Table: volume per atom, band gap, formation energy and density for crystals of space group I4_1md that contain oxygen

The table lists volume per atom, band gap, formation energy and density for 13 crystals of space group I4_1md that contain oxygen, calculated with PBE in VASP. With PBE, calculated band gaps tend to fall below measured values.

```
crystal,volume per atom (Å³),band gap (eV),formation energy (eV/atom),density (g/cm³)
HfSnO4,12.69,2.1,-2.567,7.9
HfGeO4,11.30,1.8,-2.500,7.7
TaVO4,11.24,0.0,-2.625,7.3
SiPbO4,11.42,0.4,-1.524,7.3
ZrHfO4,12.88,3.7,-3.480,7.2
HfVO4,11.36,0.0,-2.891,7.2
TaAlO4,10.60,2.6,-2.898,7.1
TiTaO4,11.51,0.0,-2.875,7.0
NaBiSO,19.73,0.5,-0.913,5.9
SnSiO4,10.35,2.1,-2.023,5.6
NbNO,13.38,1.1,-1.729,5.1
TiNbO4,11.40,0.0,-2.808,5.0
TiSiO4,9.35,1.6,-2.750,4.1
```

Knowing the formation energy of a crystal here says little about its volume per atom. The mean volume per atom is 10.37 Å³ for the 3 crystals that contain silicon and 12.61 Å³ for all others.